Calculations with MACE-MPA-0 in MACE give the mean nearest-neighbour distance, density and formation energy of the 17 crystals of space group Cm collected in the table. The column for mean atomic mass is included for comparison. It is fixed by the formula rather than obtained from the calculations.

| crystal | mean nearest-neighbour distance (Å) | density (g/cm³) | formation energy (eV/atom) | mean atomic mass (u) |
|---|---|---|---|---|
| ScInSe3 | 2.6653 | 5.099 | -1.058 | 79.34 |
| ScAlN2 | 2.0835 | 4.070 | -1.487 | 24.99 |
| Lu3AlO6 | 2.0102 | 7.952 | -3.510 | 64.79 |
| GaIn5SbAs5 | 2.6394 | 5.296 | -0.227 | 95.02 |
| TaNb2CoRu8 | 2.7067 | 11.595 | -0.141 | 102.85 |
| FeNiB2 | 1.9501 | 7.135 | -0.291 | 34.04 |
| Mg2Ge2Te3Se2S | 2.6451 | 4.782 | -0.422 | 76.67 |
| AlGaIn2S6 | 2.4124 | 3.969 | -0.656 | 51.87 |
| Sc3AlGaBN6 | 1.8567 | 3.847 | -1.184 | 27.20 |
| AlIn5As6 | 2.5940 | 5.097 | -0.274 | 87.55 |
| WMoAs2P2 | 2.3600 | 8.567 | -0.252 | 81.93 |
| Zn2CuO3 | 1.9854 | 5.478 | -1.203 | 40.38 |
| HfSnO4 | 2.0012 | 6.824 | -2.670 | 60.20 |
| GeSnTe2 | 2.9155 | 6.006 | -0.206 | 111.63 |
| Lu2NbAlO7 | 1.8953 | 6.103 | -3.374 | 52.89 |
| GeSn2Pb3 | 2.7804 | 7.024 | 0.183 | 155.27 |
| Fe2Co3Ni6Ru | 2.4996 | 9.026 | 0.046 | 61.81 |

The formation energy ranges from -3.510 eV/atom for Lu3AlO6 to 0.183 eV/atom for GeSn2Pb3. Crystals with a larger mean nearest-neighbour distance mostly have a higher formation energy as well.

Compare ScInSe3 with WMoAs2P2. The mean nearest-neighbour distance of ScInSe3 is 2.6653 Å, that of WMoAs2P2 2.3600 Å, and yet the formation energy of ScInSe3 (-1.058 eV/atom) is lower than that of WMoAs2P2 (-0.252 eV/atom). Likewise, Lu3AlO6 and Sc3AlGaBN6 do not follow the pattern. The mean nearest-neighbour distance of Lu3AlO6 is larger than that of Sc3AlGaBN6 (2.0102 Å and 1.8567 Å respectively), whereas its formation energy is lower (-3.510 eV/atom against -1.184 eV/atom). Lu3AlO6 and Zn2CuO3 have nearly the same mean nearest-neighbour distance (2.0102 Å and 1.9854 Å), but clearly different formation energy (-3.510 eV/atom and -1.203 eV/atom). If we separate the 4 crystals that contain oxygen from the rest, we find a mean formation energy of -2.689 eV/atom for them and of -0.459 eV/atom for the others.